For 9 crystals that contain chlorine, the table lists density, band gap and mean nearest-neighbour distance as calculated at the PBEsol+D3 level in GPAW.

```
crystal                     density (g/cm³)  band gap (eV)  mean nearest-neighbour distance (Å)
AlCl3 (C2/m)                           2.60            4.9                               2.3180
BeBrCl (Ima2)                          2.98            5.6                               2.0790
CsSrCl3 (cubic perovskite)             3.14            5.0                               3.0167
Be2Br3Cl (Cm)                          3.35            5.3                               2.1065
RbClF2 (R-3m)                          3.49            3.5                               2.1083
ZnCl2 (Pnnm)                           3.85            3.2                               2.3899
CsCdCl3 (cubic perovskite)             4.20            1.7                               2.8040
CsPbCl3 (cubic perovskite)             4.26            1.7                               3.0223
AgCl (rock salt)                       6.07            0.7                               2.6971
```

At the top end of band gap is BeBrCl with 5.6 eV. At the bottom end is AgCl with 0.7 eV. Where the density is higher, the band gap tends to be smaller. Be2Br3Cl goes against this. Its density is higher than that of AlCl3 (3.35 g/cm³ against 2.60 g/cm³), yet its band gap is larger (5.3 eV against 4.9 eV).

The band gaps here come from PBEsol+D3, which usually gives values below the measured ones.